### A table of shear modulus, Debye temperature and bulk modulus for crystals of four elements

The following table gives calculated values for the shear modulus, Debye temperature and bulk modulus of 11 crystals of four elements. The calculations were carried out in SevenNet with SevenNet-0. Only the mean atomic mass is not a calculated quantity here, as it follows from the formula.

```
crystal                shear modulus (GPa)  elastic Debye temperature (K)  mean atomic mass (u)  bulk modulus (GPa)
Na2CuGe2O6 (P2_1/c)                  17.34                          298.1                    32                  36
Cd4TeSeS2 (Amm2)                     12.63                          171.4                    90                  43
ZnSnSbAs (I2_12_12_1)                12.83                          167.9                    95                  47
Zn5HgSe2S4 (P3m1)                    22.65                          251.5                    68                  60
Sr2ZrPbO6 (P4mm)                     35.75                          324.6                    57                 104
AlGaIn2O6 (Cm)                       35.91                          364.0                    42                 107
Li3AlGa2O6 (C2/m)                    66.44                          621.3                    24                 125
Sc2GaInO6 (R32)                      61.17                          503.3                    37                 171
Nb4Cr4CN3 (Amm2)                     64.41                          432.6                    53                 275
Hf2TaWC4 (C2/m)                     109.38                          415.8                    96                 290
Zr2TaNbN4 (Pmm2)                    105.33                          500.3                    64                 303
```

Of the crystals in the table, Li3AlGa2O6 has the highest Debye temperature, 621.3 K, and ZnSnSbAs has the lowest, 167.9 K. Broadly speaking, the Debye temperature increases with the shear modulus in this set, so that a higher shear modulus generally means a higher Debye temperature. The trend does not hold for Hf2TaWC4 and Sc2GaInO6. Although the shear modulus of Hf2TaWC4 is higher (109.38 GPa compared with 61.17 GPa), its Debye temperature of 415.8 K is lower than the 503.3 K of Sc2GaInO6.